In the table below, 11 crystals of three elements are listed together with their band gaps, which were calculated with r2SCAN+rVV10 using VASP 6.6.1. Relaxation of the crystal structures had been carried out with PBE+D3(BJ) in advance. It should be noted that the mean atomic mass is taken from the formula rather than from the calculations.

```
crystal   structure  band gap (eV)  mean atomic mass (u)
TaSbCl8          P2           2.19                    59
HfSn2S6         R-3           0.79                    68
W4Te3Se5       P3m1           0.57                   126
TiSn2S6        C2/m           0.36                    53
WTeS          P-3m1           0.30                   114
InAlN2        P-6m2           0.26                    42
Ag2TeO4        Fddd           0.00                    58
TaAsF          P3m1           0.00                    92
AlBAs2        P-3m1           0.00                    47
SnTeS         P-6m2           0.00                    93
TaMoSe4          Cm           0.00                    99
```

The values of the band gap and of the mean atomic mass show no evident relation to each other in this table.